The table below covers 12 crystals of space group P1 that contain sulfur. Its columns give the Poisson's ratio, mean nearest-neighbour distance and formation energy. None of these values was measured. They come from PET-MAD-S 1.6 calculations in UPET.

```
crystal,Poisson's ratio,mean nearest-neighbour distance (Å),formation energy (eV/atom)
Ga2In6Te6SeS,0.305,2.92,-0.389
Ba2Se3S,0.333,2.64,-1.651
Zn3Cd3Te4SeS,0.320,2.57,-0.636
Cd12TeSeS10,0.376,2.56,-0.793
In2Se2S,0.267,2.53,-0.711
SiSn3Se7S,0.245,2.40,-0.430
Mg4Ga2Ag2Se3S5,0.350,2.38,-1.102
ZrZnCu2Se3S,0.383,2.36,-0.815
AlTlCu2SeS3,0.329,2.34,-0.627
AlInCu2SeS3,0.333,2.32,-0.778
AlGaCu2SeS3,0.315,2.29,-0.812
Si3SnSe7S,0.233,2.27,-0.503
```

Of all crystals here, ZrZnCu2Se3S has the highest Poisson's ratio: 0.383. Si3SnSe7S has the lowest Poisson's ratio: 0.233. The Poisson's ratio and the formation energy mostly move in opposite directions here. Where the Poisson's ratio is higher, the formation energy is usually lower.

Compare Cd12TeSeS10 with Ba2Se3S. The Poisson's ratio is 0.376 for Cd12TeSeS10 and 0.333 for Ba2Se3S. By the tendency, you would expect the opposite of what we find: the formation energy of Cd12TeSeS10 is higher, −0.793 eV/atom against −1.651 eV/atom. Going down a group gives the series AlGaCu2SeS3 0.315, AlInCu2SeS3 0.333, AlTlCu2SeS3 0.329. The Poisson's ratio changes direction along the way. A similar Poisson's ratio does not mean a similar formation energy. Ba2Se3S and AlTlCu2SeS3 show this: 0.333 and 0.329 for the Poisson's ratio, but −1.651 eV/atom and −0.627 eV/atom for the formation energy.